The table holds calculated electron affinity and band gap for 10 films that contain zirconium. All runs used HSE06@PBE in GPAW 26.7.0. The geometries come from an earlier relaxation with PBEsol.

\begin{tabular}{lrrrr}
\hline
crystal & crystal structure & film & electron affinity (eV) & band gap (eV) \\
\hline
ZrO2(001) & I4\_1/amd & 5.3 Å & 1.533 & 5.589 \\
Cs2ZrI6(111) & Fm-3m & 6.7 Å & 3.049 & 3.232 \\
ZrSO(001) & P2\_13 & 11.4 Å & 2.211 & 3.207 \\
Zr3Hf2O10(100) & – & 9 Å, Hf at the surface & 1.309 & 5.033 \\
Ba2ZrS4(100) & I4/mmm & 12.3 Å & 3.203 & 1.890 \\
Ba2ZrO4(001) & I4/mmm & 6.7 Å & 0.946 & 3.992 \\
Zr3S2O4(100) & – & 8 Å, S at the surface & 4.647 & 2.524 \\
CaZrS3(010) & Pnma & 5.5 Å & 3.797 & 2.915 \\
BaZrS3(001) & Pnma & 10.4 Å & 4.300 & 2.112 \\
Zr3Hf3Se4O8(001) & – & 8 Å, Se at the surface & 4.326 & 2.638 \\
\hline
\end{tabular}

Crystals with a larger electron affinity mostly have a smaller band gap, though not in every case. I note an exception in Zr3Hf3Se4O8(001) and Ba2ZrS4(100). The electron affinity is 4.326 eV for Zr3Hf3Se4O8(001) and 3.203 eV for Ba2ZrS4(100), and the band gap is 2.638 eV and 1.890 eV, so the band gap of Zr3Hf3Se4O8(001) is larger. The largest band gap in the table belongs to ZrO2(001), at 5.589 eV, and the smallest to Ba2ZrS4(100), at 1.890 eV. For the 5 entries that contain sulfur, the mean band gap comes to 2.530 eV. For the others it is 4.097 eV.